Summary of change in volume per atom and distance to the site's neighbours for point defects in crystals that contain tin

Calculated values of change in volume per atom and distance to the site's neighbours are given below for 14 point defects in crystals that contain tin. All calculations used PBEsol and were run in the unnamed code.

```
crystal    crystal structure                      defect  change in volume (%)  mean distance to neighbours (Å)
Sn3Te2Se               P-3m1  Br-doped, cell of 24 atoms                 2.067                           3.1293
CoSn2                 I4/mcm                    6.25% Sb                 0.175                           3.1238
ThPdSn          half-Heusler                    12.5% As                -1.129                           2.9229
CuPd2Sn                 Pmmm                    12.5% Au                 1.428                           2.8340
AuSn               NiAs type  Ir-doped, cell of 32 atoms                -1.736                           2.7271
GeSn4                   C2/m  As-doped, cell of 30 atoms                -0.610                           2.7100
Ni3Cu3Sn2                 Pm                      25% Cd                -0.542                           2.6634
SiGe3Sn2                P3m1  As-doped, cell of 24 atoms                 0.578                           2.6066
Sn                   diamond                    6.25% Fe                -4.106                           2.5617
Si3Sn2                  R-3m   P-doped, cell of 30 atoms                -2.009                           2.4771
TiSnSe                  P3m1   P-doped, cell of 27 atoms                -1.062                           2.4263
SiGe2Sn                P-4m2                     12.5% B                -2.749                           2.1436
Ti3SnO8                 Immm                     12.5% N                 2.081                           2.0543
Si2Ge2SnC                 Cm   N-doped, cell of 36 atoms                -0.181                           1.8873
```

- No clear trend links distance to the site's neighbours with change in volume per atom across these crystals.
- The distance to the site's neighbours hardly differs between As-doped SiGe3Sn2 and Sn with 6.25% Fe (2.6066 Å, 2.5617 Å), whereas the change in volume per atom does (0.578 %, -4.106 %).
- Splitting the table, the 4 crystals that contain silicon give a mean distance to the site's neighbours of 2.2786 Å and the others 2.7153 Å.
- The distance to the site's neighbours ranges from 1.8873 Å for N-doped Si2Ge2SnC to 3.1293 Å for Br-doped Sn3Te2Se.